For 13 crystals that contain vanadium, the formation energy and maximum atomic spin moment were calculated with PBE. The calculations were done in VASP. The table shows the results.

| crystal | formation energy (eV/atom) | max. spin moment of an atom (μB) |
|---|---|---|
| GdYV2O8 (I-4m2) | -3.051 | 6.8 |
| Ca3VPO7 (I4mm) | -2.491 | 1.4 |
| V3Co4NiSi4 (Pm) | -0.521 | 0.8 |
| V6As3P (Cmc2_1) | -0.504 | 0.0 |
| VCrIr2B2 (P-62m) | -0.431 | 0.1 |
| V2Te3 (R-3) | -0.310 | 2.0 |
| NbVNi (Amm2) | -0.179 | 0.0 |
| VMn5As4 (Cmc2_1) | -0.179 | 3.1 |
| VMn3Al2 (R-3c) | -0.050 | 1.7 |
| VCdAu4 (P2_1) | 0.007 | 2.3 |
| BaV4P4 (Cmce) | 0.013 | 1.8 |
| V3Ag4Si6 (I4/mmm) | 0.111 | 0.9 |
| V6Mn6Be9Cu8 (Fm-3m) | 0.130 | 2.8 |

Of all crystals in the table, V6Mn6Be9Cu8 has the highest formation energy, at 0.130 eV/atom. GdYV2O8 has the lowest formation energy, at -3.051 eV/atom. Knowing the maximum atomic spin moment of a crystal in this table does not help much to guess its formation energy.